Here we have 17 crystals of space group P-6m2, and for each one the table lists the bulk modulus, elastic constant C33 and elastic constant C13, all calculated with PET-OMat-S in UPET.

\begin{tabular}{lrrr}
\hline
crystal & bulk modulus (GPa) & C33 (GPa) & C13 (GPa) \\
\hline
TaNbCo4 & 207.90 & 349 & 126.78 \\
Cu2BiSb & 72.24 & 98 & 56.76 \\
La4TiAs4C & 48.66 & 82 & 18.29 \\
Ni2SbAs & 116.34 & 174 & 94.99 \\
AlCu2Ag & 108.69 & 202 & 73.61 \\
TiVMo2N4 & 333.11 & 701 & 183.74 \\
TaV5N6 & 344.71 & 835 & 157.02 \\
Co6NiIr & 176.83 & 344 & 95.60 \\
GaIn5N6 & 127.01 & 159 & 85.75 \\
ScTaInC & 116.42 & 215 & 54.13 \\
Ta2WN3 & 343.82 & 683 & 188.79 \\
CaLiGa & 26.45 & 33 & 15.89 \\
TiNi6Si3Ge3 & 157.25 & 343 & 107.63 \\
Ta4AlGeC2 & 195.28 & 321 & 150.31 \\
Li6SeC & 35.75 & 92 & 1.62 \\
Al5Co3Ir2 & 116.54 & 148 & 64.25 \\
Li2VZnO4 & 111.24 & 184 & 61.86 \\
\hline
\end{tabular}

If we look down the elastic constant C33 column, TaV5N6 has the highest elastic constant C33, 835 GPa, while CaLiGa has the lowest elastic constant C33, 33 GPa. Broadly, crystals with a higher elastic constant C33 also have a higher bulk modulus, though not every pair follows this. Not every pair fits. With 202 GPa, AlCu2Ag has a higher elastic constant C33 than Al5Co3Ir2 (148 GPa), and still its bulk modulus of 108.69 GPa is lower than that of Al5Co3Ir2, 116.54 GPa. Look also at ScTaInC and GaIn5N6. With 215 GPa against 159 GPa, ScTaInC has the higher elastic constant C33, but its bulk modulus of 116.42 GPa is lower than the 127.01 GPa of GaIn5N6, so this pair breaks the tendency as well. If we take just the 4 crystals that contain nitrogen, their elastic constant C33 averages 594 GPa, against 199 GPa for the other crystals.